Table of maximum gap near the Fermi level and change in volume per atom: point defects in crystals that contain aluminium

Below are the maximum gap near the Fermi level and change in volume per atom of 14 point defects in crystals that contain aluminium, as calculated using PBE in VASP.

\begin{tabular}{lrrrr}
\hline
crystal & crystal structure & defect & max. gap near the Fermi level (eV) & change in volume (\%) \\
\hline
AlIn3N4 & R3m & Sc-doped, cell of 32 atoms & 0.24 & -0.623 \\
Al3GaIn2N6 & P31m & Si-doped, cell of 36 atoms & 1.27 & 0.202 \\
Al2O3 & R-3c & W-doped, cell of 40 atoms & 3.56 & 2.845 \\
ScAlO3 & R32 & Ga-doped, cell of 40 atoms & 4.20 & 0.847 \\
AlInCu2O4 & C2/m & Hg-doped, cell of 32 atoms & 0.72 & 5.070 \\
GaAlP2 & P-4m2 & Si-doped, cell of 32 atoms & 1.51 & -0.932 \\
LaYScAlO6 & R3 & Ba-doped, cell of 40 atoms & 4.46 & 1.092 \\
AlGa3P4 & P-43m & 8.33\% Hg & 1.42 & 1.253 \\
ScAlN2 & P3m1 & 25\% Si & 2.32 & -0.578 \\
MgAl2O4 & spinel & Sb-doped, cell of 28 atoms & 2.13 & 5.782 \\
Al5GaAs6 & Pmm2 & 20\% Mg & 1.02 & 2.614 \\
TaNbAl2O8 & Cm & F-doped, cell of 36 atoms & 3.25 & 0.748 \\
Al3Ga3AsP5 & Cm & Zn-doped, cell of 24 atoms & 1.18 & -0.273 \\
AlCuTe2 & I-42d & Hg-doped, cell of 32 atoms & 0.88 & 1.006 \\
\hline
\end{tabular}

Of the crystals listed, Sb-doped MgAl2O4 has the largest change in volume per atom (5.782 %) and Si-doped GaAlP2 the smallest (-0.932 %). No clear trend links change in volume per atom with maximum gap near the Fermi level across these crystals.